For each of 9 films with (110) faces, the surface energy, work function and mean nearest-neighbour distance were calculated with PBEsol in VASP and entered in the table below.

```
crystal	crystal structure	film	surface energy (J/m²)	work function (eV)	mean nearest-neighbour distance (Å)
HfC(110)	zinc blende	5.3 Å	2.170	3.4	2.10
YRh(110)	CsCl type	19.1 Å	1.421	3.6	2.88
Ni2AgSn(110)	Heusler	4.3 Å	1.209	4.6	2.58
Rh(110)	fcc	8.0 Å	2.837	4.6	2.56
NiPdSi2(110)	Pmc2_1	8.8 Å	1.566	4.7	2.30
Al4Ni3Pt(110)	P4/mmm	10.2 Å	1.637	4.9	2.46
CaB6(110)	Pm-3m	8.8 Å	3.113	5.1	1.84
SiN2(110)	Pa-3	4.7 Å	4.634	5.1	1.56
NiO2(110)	I4/m	6.7 Å	0.779	7.4	1.83
```

Sorting the table by mean nearest-neighbour distance shows the work function decreasing for the most part. The tendency fails for Ni2AgSn(110) relative to HfC(110): the mean nearest-neighbour distance is larger for Ni2AgSn(110) (2.58 Å, as against 2.10 Å), whereas the work function is larger (4.6 eV, as against 3.4 eV). NiO2(110) shows the largest work function in the table (7.4 eV), HfC(110) the smallest (3.4 eV). With nearly equal mean nearest-neighbour distance, 1.84 Å for CaB6(110) and 1.83 Å for NiO2(110), the two crystals differ clearly in work function: 5.1 eV against 7.4 eV.